### Computed Debye temperature, bulk modulus, elastic constant C44 and density of selected crystals of space group Pm-3m

This table contains 10 crystals of space group Pm-3m together with their Debye temperature, bulk modulus, elastic constant C44 and density, each calculated with SevenNet-l3i5 as implemented in SevenNet.

<table>
<tr><th>crystal</th><th>elastic Debye temperature (K)</th><th>bulk modulus (GPa)</th><th>C44 (GPa)</th><th>density (g/cm³)</th></tr>
<tr><td>La3ScO</td><td>201</td><td>62</td><td>16.46</td><td>6.00</td></tr>
<tr><td>Ta3AlC</td><td>327</td><td>246</td><td>42.71</td><td>12.48</td></tr>
<tr><td>Ca3MgO</td><td>348</td><td>31</td><td>26.53</td><td>2.09</td></tr>
<tr><td>InFe3C</td><td>373</td><td>257</td><td>47.03</td><td>8.47</td></tr>
<tr><td>Hf3NbN4</td><td>424</td><td>271</td><td>72.68</td><td>12.37</td></tr>
<tr><td>Hf3TiN4</td><td>483</td><td>272</td><td>98.77</td><td>11.80</td></tr>
<tr><td>Mn4N</td><td>522</td><td>177</td><td>54.61</td><td>7.40</td></tr>
<tr><td>Cr3InN4</td><td>560</td><td>206</td><td>77.16</td><td>6.68</td></tr>
<tr><td>Zr3NbN4</td><td>573</td><td>252</td><td>85.43</td><td>7.34</td></tr>
<tr><td>Ti3NbN4</td><td>695</td><td>301</td><td>96.19</td><td>6.07</td></tr>
</table>

The elastic constant C44 tends to increase with the Debye temperature: crystals whose Debye temperature is higher mostly have a higher elastic constant C44. Cr3InN4 and Hf3TiN4 do not follow this trend. Cr3InN4 has the higher Debye temperature (560 K against 483 K), but its elastic constant C44 is lower (77.16 GPa against 98.77 GPa). For Ti3NbN4 695 K, Zr3NbN4 573 K, Hf3NbN4 424 K, the Debye temperature becomes smaller with each step down the group of the exchanged element. With 695 K, the Debye temperature of Ti3NbN4 is the highest in the set. With 201 K, that of La3ScO is the lowest.